# Calculated elastic constant C44 and lattice parameter a for crystals of space group R3m

Using VASP 6.6.1, the elastic constant C44 and lattice parameter a of the 8 crystals of space group R3m collected in this table were computed with PBE+D3(BJ).

```
crystal    C44 (GPa)   a (Å)
Mg2SbI           7.2  4.7079
CdPbTe2          2.1  4.5604
Mg2AsI           6.1  4.4047
Mg2PI            5.6  4.2848
BiAsTe2Se       35.3  4.1249
InS             11.7  3.8795
ReTeS            8.2  3.2371
WS2             22.5  3.1570
```

With 35.3 GPa, BiAsTe2Se shows the highest elastic constant C44 in the table, while the lowest elastic constant C44, 2.1 GPa, belongs to CdPbTe2. Moving to entries with a higher elastic constant C44, one usually finds that the lattice parameter a is smaller. One deviation concerns Mg2SbI and Mg2PI, where the elastic constant C44 is higher for Mg2SbI (7.2 GPa, compared with 5.6 GPa for Mg2PI) but the lattice parameter a of Mg2SbI (4.7079 Å) is larger than that of Mg2PI (4.2848 Å). A mean elastic constant C44 of 6.3 GPa is found for the 3 entries that contain iodine, while the remaining entries give 16.0 GPa.